Here are 10 crystals that contain sulfur with their formation energy, mean nearest-neighbour distance and density. Every value comes from an LDA calculation in SIESTA. These results do not settle whether every crystal here can be made. Some of them are only known on paper.

```
crystal,structure,formation energy (eV/atom),mean nearest-neighbour distance (Å),density (g/cm³)
HfW2S6,P3m1,-1.2943,2.432,7.72
ZrWTe2S2,Pm,-0.9030,2.566,7.18
TiSnSe2S2,P3m1,-0.8709,2.539,4.97
Zn3SeS2,Cc,-0.7755,2.327,4.70
Cd4S3O,Pm-3m,-0.7705,2.597,6.66
InTlS2,R-3m,-0.6948,2.757,6.91
Cd5TeSe2S2,Imm2,-0.5375,2.568,5.56
Cd2SeS,Amm2,-0.4432,2.634,6.39
Hg2TeS,Pmmn,-0.2265,2.734,10.07
GeBi2Te2S2,R3m,-0.0863,2.837,7.33
```

As the mean nearest-neighbour distance goes up, the formation energy mostly goes up with it. Compare ZrWTe2S2 and Zn3SeS2. The mean nearest-neighbour distance of ZrWTe2S2 is larger (2.566 Å against 2.327 Å), but its formation energy is lower (−0.9030 eV/atom against −0.7755 eV/atom). A further case that does not fit is InTlS2 against Cd2SeS. Here InTlS2 has the larger mean nearest-neighbour distance, 2.757 Å to 2.634 Å, but its formation energy is lower, −0.6948 eV/atom to −0.4432 eV/atom. Looking at formation energy, the range runs from −1.2943 eV/atom for HfW2S6 up to −0.0863 eV/atom for GeBi2Te2S2. The 4 crystals that contain tellurium have a mean formation energy of −0.4383 eV/atom. For the others it is −0.8082 eV/atom.